**Results for films that contain titanium: surface energy and mean nearest-neighbour distance**

Calculated values of surface energy and mean nearest-neighbour distance are reported here for 14 films that contain titanium. All calculations used PET-OMAD-S as implemented in UPET 0.3.1.

| crystal | crystal structure | film | surface energy (J/m²) | mean nearest-neighbour distance (Å) |
|---|---|---|---|---|
| Ti3Sn(001) | Cmcm | 7.1 Å | 1.687 | 2.7951 |
| TiTaAl4(010) | Amm2 | 7.9 Å | 1.900 | 2.7206 |
| TiMo4(010) | Fmmm | 6.8 Å | 2.790 | 2.6633 |
| TiSi(100) | Cmmm | 5.4 Å | 1.737 | 2.6567 |
| TiTaRu2(110) | P4/mmm | 6.6 Å | 2.444 | 2.6351 |
| TiAlAgRu(110) | F-43m | 8.9 Å | 1.617 | 2.5703 |
| HfTiSi4(010) | Amm2 | 3.6 Å | 2.100 | 2.4864 |
| TiPtSi(110) | half-Heusler | 10.4 Å | 2.190 | 2.4690 |
| TiS(11-20) | WC type | 8.1 Å | 1.771 | 2.4011 |
| TiNbAlC(11-20) | P-6m2 | 7.6 Å | 2.653 | 2.2260 |
| HfTiTaN3(11-20) | P3m1 | 4.6 Å | 2.688 | 2.0971 |
| TiN(110) | rock salt | 4.5 Å | 3.173 | 2.0430 |
| TiSnO4(110) | I4_1md | 9.5 Å | 1.005 | 1.9046 |
| TiWO4(100) | Cmmm | 6.7 Å | 1.036 | 1.8764 |

No clear relation between mean nearest-neighbour distance and surface energy is seen in this table.